The band gaps below were calculated for 18 crystals of space group I-42d with PBE0@PBE, using GPAW 26.7.0. The geometries come from an earlier relaxation with PBEsol. The mean atomic mass is not a calculated result. It follows from the formula.

\begin{tabular}{lrr}
\hline
crystal & band gap (eV) & mean atomic mass (u) \\
\hline
SiO2 & 8.4 & 20.03 \\
NaPN2 & 6.9 & 20.49 \\
MgSiN2 & 5.4 & 20.10 \\
LiGaS2 & 4.8 & 35.20 \\
GeS2 & 4.1 & 45.58 \\
La2PbS4 & 4.0 & 87.61 \\
LiAlTe2 & 3.7 & 72.28 \\
MgCdSe2 & 3.1 & 73.66 \\
InAlN2 & 3.1 & 42.45 \\
LiGaTe2 & 3.1 & 82.97 \\
MgCdTe2 & 3.0 & 97.98 \\
MgSiP2 & 2.6 & 28.58 \\
MgSiAs2 & 2.4 & 50.56 \\
InAgS2 & 2.1 & 71.70 \\
MgGeAs2 & 2.0 & 61.69 \\
SiTe2 & 2.0 & 94.43 \\
GaAgTe2 & 1.8 & 108.20 \\
AgInTe2 & 1.5 & 119.47 \\
\hline
\end{tabular}

The largest band gap belongs to SiO2 (8.4 eV), the smallest to AgInTe2 (1.5 eV). A higher mean atomic mass tends to go with a smaller band gap. Against this tendency, the mean atomic mass of La2PbS4 exceeds that of MgSiP2 (87.61 u against 28.58 u), while its band gap is larger: 4.0 eV against 2.6 eV. SiO2 and MgSiN2 have nearly the same mean atomic mass (20.03 u and 20.10 u) but clearly different band gaps (8.4 eV and 5.4 eV).